**Table of volume per atom, density and formation energy for crystals that contain tin**

I ran PET-OMat-S calculations in UPET 0.3.1 for 9 crystals that contain tin and collected their volume per atom, density and formation energy in the table below. The column with the mean atomic mass comes from the formula alone.

```
crystal             volume per atom (Å³)  density (g/cm³)  formation energy (eV/atom)  mean atomic mass (u)
Cu3Ag3SnSb (Pmm2)                   17.3              9.0                      0.0844                  94.3
LaZn2SnAs (P4/nmm)                  22.7              6.8                     −0.4759                  92.7
InPdSn (P3m1)                       22.2              8.5                     −0.2857                 113.3
GeSn2C7 (Imm2)                      11.9              5.5                      1.0071                  39.4
Ag2SnPbSe4 (I-4)                    31.4              5.7                     −0.2840                 107.2
Si8SnC (R3m)                        19.6              3.0                      0.2836                  35.5
InCuAgSn (Pm)                       21.1              8.0                      0.0512                 101.2
Ti3SnS8 (P-4m2)                     19.7              3.6                     −0.7573                  43.2
CdSnTe3 (R3m)                       30.8              6.6                     −0.1855                 122.8
```

Of all entries, Ag2SnPbSe4 shows the largest volume per atom (31.4 Å³), while GeSn2C7 shows the smallest volume per atom (11.9 Å³). In general, a higher mean atomic mass goes with a larger volume per atom in this set, with some exceptions. An example against the trend: Cu3Ag3SnSb has a higher mean atomic mass than Ti3SnS8, 94.3 u compared with 43.2 u, and still a smaller volume per atom, 17.3 Å³ compared with 19.7 Å³.